The distance to the site's neighbours and change in volume per atom of arsenic-doped crystals

The distance to the site's neighbours and change in volume per atom of 7 arsenic-doped crystals are given in the table below. None of these values is measured: each was calculated with r2SCAN in VASP 6.6.1.

| crystal | crystal structure | defect | mean distance to neighbours (Å) | change in volume (%) |
|---|---|---|---|---|
| Ag2Te | P2_1/c | As-doped, cell of 24 atoms | 2.774 | -2.4 |
| SiGeSn2 | P-4m2 | As-doped, cell of 32 atoms | 2.714 | 1.2 |
| CdTe | wurtzite | As-doped, cell of 36 atoms | 2.598 | -1.4 |
| TaNbP2 | Cm | As-doped, cell of 24 atoms | 2.584 | 0.8 |
| Zn3Al2S6 | R3 | As-doped, cell of 33 atoms | 2.342 | 1.7 |
| TaSiC2 | P3m1 | As-doped, cell of 48 atoms | 2.239 | 2.6 |
| GeN2 | Pa-3 | As-doped, cell of 24 atoms | 2.091 | 2.4 |

As-doped TaSiC2 comes out with the largest change in volume per atom in the table, 2.6 %, whilst As-doped Ag2Te has the smallest change in volume per atom, -2.4 %. In most cases a larger change in volume per atom goes with a smaller distance to the site's neighbours. One exception concerns As-doped SiGeSn2 and As-doped CdTe. The change in volume per atom is larger for As-doped SiGeSn2 (1.2 %) than for As-doped CdTe (-1.4 %), while the distance to the site's neighbours of As-doped SiGeSn2, at 2.714 Å, is larger than that of As-doped CdTe, at 2.598 Å.